# Table of effective electron mass, entropy at 298 K and Grüneisen parameter for crystals of three elements

Calculated values of effective electron mass, entropy at 298 K and Grüneisen parameter are given below for 9 crystals of three elements. All were obtained with PBEsol in Quantum ESPRESSO.

```
crystal          structure  electron mass (mₑ)  entropy at 298 K (J/(K·mol of atoms))  Grüneisen parameter at 300 K
NaTlO2                R-3m               0.228                                     27                           1.6
Na4Br3Cl             Pm-3m               0.327                                     42                           1.7
K2IBr               P4/mmm               0.346                                     52                           1.7
Rb4Br3Cl             Pm-3m               0.379                                     53                           1.7
AlB3N4               P-43m               0.403                                      6                           0.9
CsCaF3    cubic perovskite               0.442                                     34                           1.3
AlPSe4                 I-4               0.531                                     35                           0.6
LiCoO2                R-3m               1.550                                     13                           1.4
SrMoO4              I4_1/a               2.375                                     23                           1.2
```

The Grüneisen parameter and the effective electron mass tend to move in opposite directions, a larger Grüneisen parameter usually being accompanied by a smaller effective electron mass. An exception is seen for LiCoO2 and AlB3N4: LiCoO2 has the larger Grüneisen parameter of the two (1.4 against 0.9), yet its effective electron mass is larger (1.550 mₑ against 0.403 mₑ).

The 3 crystals that contain oxygen have a mean effective electron mass of 1.384 mₑ, the others one of 0.405 mₑ. At the ends of the range of the effective electron mass stand SrMoO4 (2.375 mₑ) and NaTlO2 (0.228 mₑ).